### Crystals that contain oxygen: minimum optical phonon frequency, maximum zone-centre phonon frequency without LO shift, density of states near the Fermi level and volume per atom

The table lists 6 crystals that contain oxygen with their minimum optical phonon frequency, maximum zone-centre phonon frequency without LO shift, density of states near the Fermi level and volume per atom. All values were calculated with LDA in the unnamed code.

```
crystal           structure  min. optical phonon at Γ (cm⁻¹)  max. phonon at Γ, no LO shift (cm⁻¹)  DOS within 0.2 eV of the Fermi level (states/eV per atom)  volume per atom (Å³)
BaPbO3                  R3m                             51.4                                593.75                                                      0.232                  15.2
Ba2ScSnO6             Fm-3m                             89.9                                734.48                                                      0.791                  13.7
BaNbO3     cubic perovskite                            134.8                                567.19                                                      0.236                  13.2
Ba2ScTiO6             Fm-3m                            121.5                                749.00                                                      0.691                  13.0
Ba2ScZrO6             Fm-3m                             35.6                                766.41                                                      0.741                  14.1
Ba2ScHfO6             Fm-3m                             57.4                                774.00                                                      0.751                  13.9
```

Of all crystals here, BaPbO3 has the largest volume per atom. Its value is 15.2 Å³. The smallest volume per atom belongs to Ba2ScTiO6, with 13.0 Å³. The table shows a trend. When the minimum optical phonon frequency is higher, the volume per atom is mostly smaller. Among the departures from this tendency is BaPbO3. Its minimum optical phonon frequency of 51.4 cm⁻¹ exceeds the 35.6 cm⁻¹ of Ba2ScZrO6, whereas its volume per atom (15.2 Å³) is larger than the 14.1 Å³ found for Ba2ScZrO6. In the series Ba2ScTiO6 13.0 Å³, Ba2ScZrO6 14.1 Å³, Ba2ScHfO6 13.9 Å³, one element moves down its group. The volume per atom does not change in one direction.